### Computed change in volume per atom, distance to the site's neighbours and density of states near the Fermi level of selected point defects in crystals that contain nitrogen

Listed are 15 point defects in crystals that contain nitrogen with their change in volume per atom, distance to the site's neighbours and density of states near the Fermi level, as calculated by PBEsol in Quantum ESPRESSO 7.5.

| crystal | crystal structure | defect | change in volume (%) | mean distance to neighbours (Å) | DOS within 0.4 eV of the Fermi level (states/eV per atom) |
|---|---|---|---|---|---|
| TaNb4N5 | Amm2 | 20% Cl | 11.7 | 2.729 | 0.31 |
| Ti6CN5 | P2/m | 10% P | 4.9 | 2.293 | 0.38 |
| ZrTiCN | R3m | Se-doped, cell of 28 atoms | 4.9 | 2.471 | 0.31 |
| Zr3CN | R3c | 25% S | 3.3 | 2.457 | 0.53 |
| Hf2TiCN2 | P3m1 | S-doped, cell of 24 atoms | 3.3 | 2.394 | 0.30 |
| Zr4Nb2C3N3 | P-3m1 | 11.1% P | 2.3 | 2.464 | 0.30 |
| HfTiNO | R3m | 25% F | 2.1 | 2.323 | 0.46 |
| ZrTi3N4 | Cmmm | 25% O | 1.1 | 2.248 | 0.38 |
| ZrN | NiAs type | 12.5% C | 1.0 | 2.281 | 0.26 |
| Zr2N | P4_2/mnm | C-doped, cell of 24 atoms | 0.7 | 2.278 | 0.53 |
| La2TiMoN4 | P-6m2 | C-doped, cell of 32 atoms | 0.6 | 2.322 | 0.23 |
| Zr2TiN3 | P-3m1 | Mo-doped, cell of 24 atoms | 0.2 | 2.207 | 0.35 |
| Hf4NbN5 | R-3m | 8.33% Ta | -0.6 | 2.243 | 0.30 |
| Hf4N3 | R3m | Nb-doped, cell of 28 atoms | -0.8 | 2.197 | 0.43 |
| TaW2MoN4 | P-3m1 | V-doped, cell of 32 atoms | -1.2 | 2.149 | 0.43 |

A clear connection between the density of states near the Fermi level and the distance to the site's neighbours is not apparent in these data.